**Point defects in crystals that contain phosphorus: maximum gap near the Fermi level and outward shift of the neighbours**

Each row gives one of 7 point defects in crystals that contain phosphorus, with the maximum gap near the Fermi level and outward shift of the neighbours calculated with PBEsol in Quantum ESPRESSO.

```
crystal     crystal structure                                                                        defect  max. gap near the Fermi level (eV)  mean outward shift of neighbours (Å)
Al3Ga2P5                   Cm                                     P vacancy (site 4 of 5), cell of 29 atoms                                1.03                                −0.216
Al2GaP3                  P3m1                                            P-on-Ga antisite, cell of 24 atoms                                0.38                                 0.011
Al2AsP                    R3m  P-on-As antisite, +4.5% biaxial strain in the (0001) plane, cell of 28 atoms                                1.14                                −0.065
B2PN                      R3m                                                   N vacancy, cell of 51 atoms                                0.34                                −0.381
Al2Ga2As3P                 Cm                                            As-on-P antisite, cell of 32 atoms                                1.00                                 0.068
Al5In2AsP6                R3m                             In-on-Al antisite (site 1 of 5), cell of 42 atoms                                1.15                                 0.138
BPO4                      I-4                                             P-on-B antisite, cell of 30 atoms                                3.70                                 0.138
```

The P-on-B antisite in BPO4 has the largest maximum gap near the Fermi level in the table (3.70 eV). The smallest belongs to the N vacancy in B2PN (0.34 eV). A larger outward shift of the neighbours mostly goes with a larger maximum gap near the Fermi level. The P-on-Ga antisite in Al2GaP3 has a larger outward shift of the neighbours than the P vacancy in Al3Ga2P5 (0.011 Å against −0.216 Å). Its maximum gap near the Fermi level, at 0.38 eV, is nevertheless smaller than the 1.03 eV of the P vacancy in Al3Ga2P5. A further exception: the As-on-P antisite in Al2Ga2As3P has a larger outward shift of the neighbours than the P-on-As antisite in Al2AsP (0.068 Å against −0.065 Å), while the maximum gap near the Fermi level of the As-on-P antisite in Al2Ga2As3P (1.00 eV) is smaller than that of the P-on-As antisite in Al2AsP (1.14 eV).